I ran r2SCAN calculations in GPAW 26.7.0 for 9 crystals that contain tin, and the table gives the resulting maximum atomic spin moment and degree of spin polarisation near the Fermi level. The geometries came from an earlier relaxation with PBE.

| crystal | max. spin moment of an atom (μB) | degree of spin polarisation (%) |
|---|---|---|
| FeSn2 (P4/mmm) | 2.25 | 30 |
| Cu2HgSnO4 (I-42m) | 0.15 | 63 |
| MnNi2Sn (Heusler) | 3.81 | 25 |
| MnCu2SnS4 (I-42m) | 4.19 | 17 |
| CoCu2SnS4 (I-42m) | 2.22 | 15 |
| LaFePtSn2 (I-4m2) | 2.82 | 5 |
| FeCu2SnS4 (I-42m) | 3.24 | 59 |
| Mn3SnC (Pm-3m) | 2.83 | 51 |
| YRu3SiSn (P-6m2) | 0.49 | 28 |

The maximum atomic spin moment did not follow the degree of spin polarisation near the Fermi level in any clear way here. Of all the crystals in the table, MnCu2SnS4 came out with the largest maximum atomic spin moment, 4.19 μB, while Cu2HgSnO4 came out with the smallest maximum atomic spin moment, 0.15 μB. I split the table into the 3 crystals that contain manganese and the remainder. The mean maximum atomic spin moment was 3.61 μB for the first group and 1.86 μB for the second.